Crystals that contain germanium, calculated volume per atom and density

Each row gives volume per atom and density for one of 8 crystals that contain germanium. The values come from PBE calculations in VASP 6.6.1.

```
crystal	volume per atom (Å³)	density (g/cm³)
GeBr4 (R-3m)	37.4	3.48
SiGe2C2 (P4/mmm)	16.5	3.98
GeN (C222_1)	14.1	5.12
Ge9Sn5C6 (P1)	18.6	5.88
Ge3N (Pm-3n)	16.2	5.93
Ge2Sn (Fmmm)	22.3	6.56
GeSb2 (I4/mmm)	26.0	6.73
RhGe2 (P6/mmm)	16.4	8.35
```

We find no clear trend of the volume per atom with the density in this set. Density is the mean atomic mass divided by the volume per atom. With mass in u and volume in Å³, multiply by 1.6605 to get g/cm³. GeBr4 has the largest volume per atom in the table, at 37.4 Å³. GeN has the smallest, at 14.1 Å³.